The values below are calculated with PET-OMAD-S in UPET and cover the distance to the site's neighbours and change in volume per atom of 8 point defects in crystals that contain scandium.

| crystal | crystal structure | defect | mean distance to neighbours (Å) | change in volume (%) |
|---|---|---|---|---|
| Sc3AlN4 | R-3m | 16.7% Cd | 2.359 | 2.6 |
| Sc4Ir7Si6 | Im-3m | Hf-doped, cell of 34 atoms | 2.849 | 0.1 |
| ScP | rock salt | Si-doped, cell of 32 atoms | 2.665 | 0.4 |
| ScTiN2 | P3m1 | 5.56% S | 2.385 | 3.1 |
| MgSc6CdC2 | Fm-3m | Ga-doped, cell of 40 atoms | 3.123 | -1.0 |
| Y4ScAs5 | I4/m | Ca-doped, cell of 40 atoms | 2.920 | 1.2 |
| BaScCuSe3 | Cmcm | Br-doped, cell of 36 atoms | 2.776 | 0.9 |
| Sc3InN2 | P6_3/mmc | 6.25% P | 2.398 | 2.4 |

The largest distance to the site's neighbours belongs to Ga-doped MgSc6CdC2, with 3.123 Å. At the other end, the distance to the site's neighbours of Sc3AlN4 with 16.7% Cd is smallest, with 2.359 Å. A larger change in volume per atom largely goes together with a smaller distance to the site's neighbours, though not for every pair of crystals.

Ca-doped Y4ScAs5 departs from this trend: its change in volume per atom is larger than that of Si-doped ScP (1.2 % against 0.4 %), yet its distance to the site's neighbours is larger (2.920 Å against 2.665 Å). Crystals that contain nitrogen, 3 in number, reach a mean distance to the site's neighbours of 2.381 Å, while the others reach 2.867 Å.